The mean nearest-neighbour distance and surface energy of 15 films with (010) faces in this table come from SevenNet-l3i5 calculations in SevenNet.

```
crystal         crystal structure    film  mean nearest-neighbour distance (Å)  surface energy (J/m²)
CuSbSe2(010)                 Pnma   4.0 Å                               2.4169                  0.088
CuAgS(010)                   Cmcm  10.1 Å                               2.2931                  0.292
SrMgF4(010)                Cmc2_1   7.4 Å                               2.0617                  0.371
TiNbO4(010)                  Cmmm  13.7 Å                               1.9589                  0.514
YTaO4(010)                   P2/c  11.1 Å                               1.9738                  0.585
YCN(010)                     C2/m   3.7 Å                               1.6158                  0.676
PdPtSiGe(010)              Pmc2_1  18.5 Å                               2.4234                  1.510
TaNbAsP(010)                 Imm2   3.4 Å                               2.4368                  1.610
MoSi2C3(010)                 Imm2  14.4 Å                               1.8824                  1.718
TiTaAl4(010)                 Amm2   7.9 Å                               2.7332                  1.758
HfTiSi4(010)                 Amm2   5.4 Å                               2.5407                  2.019
TiMoP2(010)                  Imm2   4.9 Å                               2.4118                  2.070
TaNbW2Mo2(010)               Amm2   9.0 Å                               2.7276                  2.420
CoNiSi2(010)               Pmc2_1   5.7 Å                               2.1768                  2.536
Ta2MoCN2(010)                Amm2   4.5 Å                               2.0191                  2.600
```

The largest mean nearest-neighbour distance belongs to TiTaAl4(010) (2.7332 Å), the smallest to YCN(010) (1.6158 Å). The mean nearest-neighbour distance does not follow the surface energy in any clear way here.